## A comparison of density, formation energy and volume per atom among crystals that contain niobium

Using r2SCAN calculations run in VASP, the density, formation energy and volume per atom were determined for 7 crystals that contain niobium. The results are shown below. The column for the mean atomic mass requires no calculation, as its values are determined by the chemical formula alone.

```
crystal             density (g/cm³)  mean atomic mass (u)  formation energy (eV/atom)  volume per atom (Å³)
Nb2NiPt (P2/m)               11.986                 109.9                     -0.3903                15.225
CsNaNb2O6 (P4/mmm)            5.527                  43.8                     -2.6263                13.150
ZrHf3NbC3N2 (Imm2)           10.867                  78.4                     -1.4336                11.975
LaLuTaNbO8 (P2)               7.698                  59.6                     -3.4991                12.865
NbW2Mo (P4mm)                14.200                 139.1                     -0.0555                16.270
TaNbSb2 (Cm)                 10.134                 129.3                     -0.1033                21.195
TaNbAl10Pt4 (Cmmm)            9.033                  82.7                     -0.6661                15.212
```

The two ends of the range in density are marked by NbW2Mo, with 14.200 g/cm³, and by CsNaNb2O6, with 5.527 g/cm³. On the whole, the density follows the mean atomic mass, with crystals of higher mean atomic mass mostly showing a higher density. The trend does not hold for every pair. For TaNbSb2 the mean atomic mass is 129.3 u, higher than the 109.9 u of Nb2NiPt, but the density of TaNbSb2 is 10.134 g/cm³, which is lower than the 11.986 g/cm³ found for Nb2NiPt. Density is the mean atomic mass divided by the volume per atom. For TaNbSb2 the mean atomic mass is higher than for Nb2NiPt, but the volume per atom is larger still in proportion, 21.195 Å³ against 15.225 Å³. This is why TaNbSb2 is the less dense crystal.